### Calculated densities of states near the Fermi level of crystals that contain aluminium

Calculations with PBEsol in FLEUR MaX-R8.1 provided the densities of states near the Fermi level for the 11 crystals that contain aluminium in the following table. All calculations use structures relaxed beforehand with r2SCAN. From the formula alone follows the mean atomic mass, so this column is not a calculated result.

| crystal | structure | DOS within 0.2 eV of the Fermi level (states/eV per atom) | mean atomic mass (u) |
|---|---|---|---|
| Al3Cu3Ir2 | P3m1 | 0.340 | 82.00 |
| Al4CuRu | I422 | 0.491 | 45.42 |
| Sr2AlO4 | I4/mmm | 1.041 | 38.03 |
| AlCu5 | P-62m | 0.293 | 57.45 |
| Al2Pt | P4/mmm | 0.415 | 83.01 |
| Al3Cu2Ag | P2/m | 0.316 | 52.65 |
| ZrAl3 | I4/mmm | 0.273 | 43.04 |
| Ti2AlC | P6_3/mmc | 0.355 | 33.68 |
| TiTaNbAl5 | P4/mmm | 0.352 | 57.08 |
| AlCu | P-1 | 0.214 | 45.26 |
| TiAlPt4 | F-43m | 0.740 | 142.53 |

Sorting the entries by mean atomic mass gives no recognizable pattern in the density of states near the Fermi level.